## Calculated minimum optical phonon frequency and elastic constant C12 of crystals that contain gallium

The table lists 8 crystals that contain gallium with their minimum optical phonon frequency and elastic constant C12. We calculate all values with PET-MAD-S 1.6 in UPET.

```
crystal     structure  min. optical phonon at Γ (cm⁻¹)  C12 (GPa)
BaGaAgF6         P312                            -34.1       69.3
Al3Ga3AsN5       P3m1                             66.0      109.2
GaIn2BiP2        P3m1                             40.1       37.4
Al2GaSb2N        P3m1                             32.6      608.4
GaInSe2        P4/mmm                            -38.5       41.1
GaAgSn            R3m                             32.4       52.8
Al2GaN3         I-4m2                            220.3       38.3
LiGaAg2       Heusler                             99.4       67.4
```

The elastic constant C12 of Al2GaSb2N is 608.4 GPa. This is the highest value here. The lowest value belongs to GaIn2BiP2, at 37.4 GPa. We find no clear link between the elastic constant C12 and the minimum optical phonon frequency in these crystals.

The table lists some phonon frequencies as negative numbers. These are imaginary frequencies written with a minus sign. They show that the structure is not stable as given.